# Substitution energy, change in volume per atom and distance to the site's neighbours of zirconium-doped crystals

For 8 zirconium-doped crystals, the substitution energy, change in volume per atom and distance to the site's neighbours were calculated with PET-OMat-S+D3(BJ) using UPET, and the results are collected in the table below.

```
crystal   crystal structure                                                              defect  substitution energy (eV)  change in volume (%)  mean distance to neighbours (Å)
TaP                  I4_1md                                          Zr-doped, cell of 36 atoms                     −0.53                  0.76                             2.56
In2O3                  R-3c                                          Zr-doped, cell of 30 atoms                     −4.34                  0.59                             2.14
Hf3TiO8               I-42m                                          Zr-doped, cell of 24 atoms                      0.28                  0.35                             2.06
In2Si2O7               C2/m                                          Zr-doped, cell of 44 atoms                     −4.47                  0.11                             2.11
Hf5Se4S6               P3m1                                          Zr-doped, cell of 45 atoms                      0.09                  0.08                             2.57
LuYO3                  P3m1  Zr-doped, +1% biaxial strain in the (0001) plane, cell of 30 atoms                      1.67                 −0.30                             2.10
Y4As2S3               P-6m2                                          Zr-doped, cell of 27 atoms                      1.34                 −1.90                             2.55
ThSnI6                P-31c                                          Zr-doped, cell of 32 atoms                      1.55                 −2.22                             2.87
```

Of the crystals in the table, Zr-doped LuYO3 has the highest substitution energy (1.67 eV) and Zr-doped In2Si2O7 the lowest substitution energy (−4.47 eV). If the crystals are compared in pairs, the one with the larger change in volume per atom usually has the lower substitution energy. Zr-doped TaP and Zr-doped In2Si2O7 go against this tendency. The change in volume per atom is larger for Zr-doped TaP (0.76 %) than for Zr-doped In2Si2O7 (0.11 %), whereas the substitution energy of Zr-doped TaP, −0.53 eV, is higher than that of Zr-doped In2Si2O7, −4.47 eV. Averaged over the 4 crystals that contain oxygen, the substitution energy is −1.71 eV. The remaining crystals average 0.61 eV. The defect energies are for neutral defects, with atoms exchanged with the pure elements.